The table lists the defect formation energy, density of states near the Fermi level and outward shift of the neighbours of 8 point defects in crystals that contain tantalum. All values were calculated with LDA in the unnamed plane-wave code.

| crystal | crystal structure | defect | defect formation energy (eV) | DOS within 0.4 eV of the Fermi level (states/eV per atom) | mean outward shift of neighbours (Å) |
|---|---|---|---|---|---|
| TaNbRu6 | C2/m | Ru vacancy (next to 1 Nb, 8 Ru and 3 Ta), cell of 31 atoms | 2.52 | 1.022 | −0.018 |
| TiTaAl2 | C2/m | Al vacancy (next to 4 Al, 5 Ta and 3 Ti), cell of 35 atoms | 2.95 | 0.648 | −0.020 |
| TaRe | Cmmm | Re-on-Ta antisite, cell of 32 atoms | 0.33 | 0.583 | −0.021 |
| TaC | WC type | Ta vacancy, cell of 35 atoms | 4.75 | 0.570 | 0.171 |
| TiTaNbC3 | Cm | Ta-on-Ti antisite, +0.75% biaxial strain in the (10-10) plane, cell of 24 atoms | 0.49 | 0.323 | 0.015 |
| Ta2W2CN3 | Cmm2 | N vacancy (next to 4 Ta and 2 W), cell of 31 atoms | 4.25 | 0.284 | −0.001 |
| HfTa2C3 | Immm | Ta vacancy, cell of 29 atoms | 5.79 | 0.241 | 0.085 |
| Hf3TaNb2N6 | P3m1 | Hf vacancy (site 3 of 3), cell of 47 atoms | 2.92 | 0.234 | 0.056 |

- In most pairs of crystals, the one with the larger outward shift of the neighbours also had the higher defect formation energy.
- Not every pair followed it. The Ta-on-Ti antisite in TiTaNbC3 had a larger outward shift of the neighbours than the Al vacancy in TiTaAl2 (0.015 Å against −0.020 Å), but a defect formation energy of 0.49 eV, which was lower than the 2.95 eV of the Al vacancy in TiTaAl2.
- Of all entries, the Ta vacancy in TaC had the largest outward shift of the neighbours, at 0.171 Å, and the Re-on-Ta antisite in TaRe the smallest, at −0.021 Å.

Each defect was neutral, and its energy was referenced to the pure elements with which atoms were exchanged.